# Mean nearest-neighbour distance, density of states near the Fermi level and work function for a set of films with (10-10) faces

Listed here are 10 films with (10-10) faces with their mean nearest-neighbour distance, density of states near the Fermi level and work function, each obtained from a PBE calculation in CP2K 2026.2.

<table>
<tr><th>crystal</th><th>crystal structure</th><th>film</th><th>mean nearest-neighbour distance (Å)</th><th>DOS within 0.2 eV of the Fermi level (states/eV per atom)</th><th>work function (eV)</th></tr>
<tr><td>AlB2P3(10-10)</td><td>–</td><td>8 Å, Al at the surface</td><td>2.02</td><td>0.28</td><td>4.1</td></tr>
<tr><td>PtTe2(10-10)</td><td>CdI2 type</td><td>10.5 Å</td><td>2.70</td><td>0.55</td><td>4.4</td></tr>
<tr><td>MoC(10-10)</td><td>–</td><td>8 Å, C at the surface</td><td>2.13</td><td>0.40</td><td>4.8</td></tr>
<tr><td>TiWN2(10-10)</td><td>P-3m1</td><td>7.3 Å</td><td>2.08</td><td>0.52</td><td>4.3</td></tr>
<tr><td>Al3Pt2(10-10)</td><td>–</td><td>11 Å, Al at the surface</td><td>2.49</td><td>0.29</td><td>4.7</td></tr>
<tr><td>WN(10-10)</td><td>NiAs type</td><td>7.3 Å</td><td>2.13</td><td>0.44</td><td>5.1</td></tr>
<tr><td>Sc(10-10)</td><td>hcp</td><td>14.4 Å</td><td>3.17</td><td>1.99</td><td>3.5</td></tr>
<tr><td>Ta2Nb4C3(10-10)</td><td>–</td><td>8 Å, Ta at the surface</td><td>2.14</td><td>0.93</td><td>3.7</td></tr>
<tr><td>NiSb(10-10)</td><td>NiAs type</td><td>3.4 Å</td><td>2.59</td><td>1.26</td><td>4.9</td></tr>
<tr><td>CoAuAs2(10-10)</td><td>P-3m1</td><td>13.3 Å</td><td>2.45</td><td>0.61</td><td>4.7</td></tr>
</table>

Ranked by mean nearest-neighbour distance, Sc(10-10) stands at the top with 3.17 Å and AlB2P3(10-10) at the bottom with 2.02 Å. In general, the mean nearest-neighbour distance is larger where the density of states near the Fermi level is higher, with some exceptions. Against this trend, TiWN2(10-10) has a higher density of states near the Fermi level than Al3Pt2(10-10) (0.52 states/eV per atom and 0.29 states/eV per atom), but its mean nearest-neighbour distance of 2.08 Å is smaller than the 2.49 Å of Al3Pt2(10-10).